This table holds calculated degree of spin polarisation near the Fermi level and formation energy for 8 crystals that contain vanadium. The method is PBE, the program VASP.

```
crystal  structure  degree of spin polarisation (%)  formation energy (eV/atom)
HfVGe2        R-3m                            35.01                       −0.23
NbVMn         Imma                            25.48                       −0.18
HfVAsP        Imm2                            22.06                       −0.75
VCuS2        P-3m1                            92.39                       −0.55
HfV        WC type                            53.33                        0.36
K2VCS        P-6m2                            53.37                        0.19
NaVSe2        R-3m                           100.00                       −0.86
TiV2CN2      P-6m2                            12.20                       −0.90
```

No clear link between degree of spin polarisation near the Fermi level and formation energy appears in these data. The highest degree of spin polarisation near the Fermi level in the table belongs to NaVSe2, 100.00 %, the lowest to TiV2CN2, 12.20 %.